# Calculated density of states near the Fermi level, maximum atomic spin moment and lattice parameter c of crystals of space group R-3c that contain oxygen

We look at 6 crystals of space group R-3c that contain oxygen in this table. The columns hold the density of states near the Fermi level, maximum atomic spin moment and lattice parameter c. Every value was calculated with the unnamed plane-wave code using PBE.

| crystal | DOS within 0.2 eV of the Fermi level (states/eV per atom) | max. spin moment of an atom (μB) | c (Å) |
|---|---|---|---|
| V2O3 | 0.9 | 1.077 | 14.163 |
| Fe2O3 | 0.8 | 0.864 | 13.309 |
| LaCoO3 | 0.8 | 1.111 | 13.124 |
| ScFeO3 | 0.5 | 0.814 | 12.305 |
| LaNiO3 | 0.3 | 0.466 | 13.110 |
| ScMnO3 | 0.1 | 3.272 | 13.019 |

In this set, V2O3 has the largest lattice parameter c: 14.163 Å. ScFeO3 lies at the other end, with 12.305 Å. The lattice parameter c and the density of states near the Fermi level tend to rise together in this table. A crystal with a larger lattice parameter c will most often have a higher density of states near the Fermi level. A few may break the pattern. Here is a case that breaks the rule. LaNiO3 has a lattice parameter c of 13.110 Å, ScFeO3 one of 12.305 Å. So the lattice parameter c is larger for LaNiO3. Its density of states near the Fermi level is 0.3 states/eV per atom, though, and that is lower than 0.5 states/eV per atom for ScFeO3. A similar lattice parameter c does not mean a similar density of states near the Fermi level. LaCoO3 and LaNiO3 show this. The lattice parameter c is 13.124 Å against 13.110 Å, but the density of states near the Fermi level is 0.8 states/eV per atom against 0.3 states/eV per atom.